Computed densities of states near the Fermi level, crystals of two elements

The densities of states near the Fermi level shown here were calculated for 9 crystals of two elements with VASP at the rev-vdW-DF2 level. Before these calculations, the structures were relaxed with rVV10. The mean atomic mass is not a calculated result. It follows from the chemical formula.

```
crystal  structure  mean atomic mass (u)  DOS within 0.2 eV of the Fermi level (states/eV per atom)
Ge2C3         R-3m                 36.26                                                      0.160
Si2C3         R-3m                 18.44                                                      0.203
Sn2C3          R3m                 54.69                                                      0.204
Sn2C3         R-3m                 54.69                                                      0.244
Si3Ge2        R-3m                 45.90                                                      0.430
Ga3Ge2        R-3m                 70.89                                                      0.448
In3Ge2        R-3m                 97.94                                                      0.488
Ge2Pb3        R-3m                153.37                                                      0.523
Ge2Sn3        R-3m                100.28                                                      0.542
```

A higher density of states near the Fermi level tends to come with a higher mean atomic mass. The trend does not always hold. Si3Ge2 has a higher density of states near the Fermi level than Sn2C3 (R3m) (0.430 states/eV per atom against 0.204 states/eV per atom), yet its mean atomic mass is lower: 45.90 u compared with 54.69 u. Splitting the table by whether the crystals contain carbon gives a mean density of states near the Fermi level of 0.203 states/eV per atom for those 4 and 0.486 states/eV per atom for the others. Ge2Sn3 and Ge2C3 mark the two ends of the range in density of states near the Fermi level, with 0.542 states/eV per atom and 0.160 states/eV per atom.